### Calculated gap between filled and empty levels and maximum shift of a host atom of point defects in crystals that contain hydrogen

We calculated the gap between filled and empty levels and maximum shift of a host atom of 10 point defects in crystals that contain hydrogen with r2SCAN in VASP. The results are collected in the table below.

```
crystal   crystal structure                                     defect  gap between filled and empty levels (eV)  max. shift of a host atom (Å)
SrAlGeH                P3m1               Sr vacancy, cell of 35 atoms                                       0.0                            0.1
SrH2               fluorite               Sr vacancy, cell of 23 atoms                                       0.0                            0.3
YH2Cl                P6/mmm               Cl vacancy, cell of 31 atoms                                       0.0                            0.1
CsRbH2               P4/mmm          Cs interstitial, cell of 33 atoms                                       0.2                            0.9
NaHS                 P2_1/m           H interstitial, cell of 37 atoms                                       0.8                            0.4
NaH2N                  Fddd                H vacancy, cell of 31 atoms                                       1.5                            0.8
NaLiSiH6              F-43m           O interstitial, cell of 37 atoms                                       2.5                            1.4
CaH2                   Pnma               Ca vacancy, cell of 23 atoms                                       2.8                            2.8
MgH2                   Pbcn               Mg vacancy, cell of 23 atoms                                       3.5                            2.6
CsP2H5O8                P-1  O vacancy (site 8 of 8), cell of 31 atoms                                       6.7                            0.7
```

The gap between filled and empty levels and the maximum shift of a host atom tend to rise together: a larger gap between filled and empty levels usually goes with a larger maximum shift of a host atom. Compare the O vacancy in CsP2H5O8 and the O interstitial in NaLiSiH6. The O vacancy in CsP2H5O8 has the larger gap between filled and empty levels, 6.7 eV against 2.5 eV. Its maximum shift of a host atom, however, is smaller: 0.7 Å against 1.4 Å.